# Results for crystals that contain tungsten: maximum zone-centre phonon frequency without LO shift, bulk modulus, Debye temperature and elastic constant C13

The table lists the maximum zone-centre phonon frequency without LO shift, bulk modulus, Debye temperature and elastic constant C13 of 7 crystals that contain tungsten. All values were calculated with PET-OMat-S in UPET.

```
crystal   structure  max. phonon at Γ, no LO shift (cm⁻¹)  bulk modulus (GPa)  elastic Debye temperature (K)  C13 (GPa)
TaWMoAs3         R3                                 265.4               184.3                            399     142.36
TaW7          P-4m2                                 254.5               273.3                            330     150.59
WMo8         I4/mmm                                 255.0               252.1                            426     156.38
RuW7          P-4m2                                 241.2               278.2                            326     162.59
PtWMo2       P4/mmm                                 212.5               257.3                            334     224.68
TaWMoN3          R3                                 544.3               358.1                            553     233.77
W5Mo2N7       P-6m2                                 473.1               354.6                            475     257.66
```

The elastic constant C13 of W5Mo2N7 is 257.66 GPa, the highest in the table. The elastic constant C13 of TaWMoAs3 is 142.36 GPa, the lowest. Crystals with a higher elastic constant C13 mostly have a higher bulk modulus as well. There are exceptions. The tendency fails for WMo8 and TaW7. Of the two, WMo8 has the higher elastic constant C13, with 156.38 GPa against 150.59 GPa. But the bulk modulus of WMo8 is lower: 252.1 GPa against 273.3 GPa.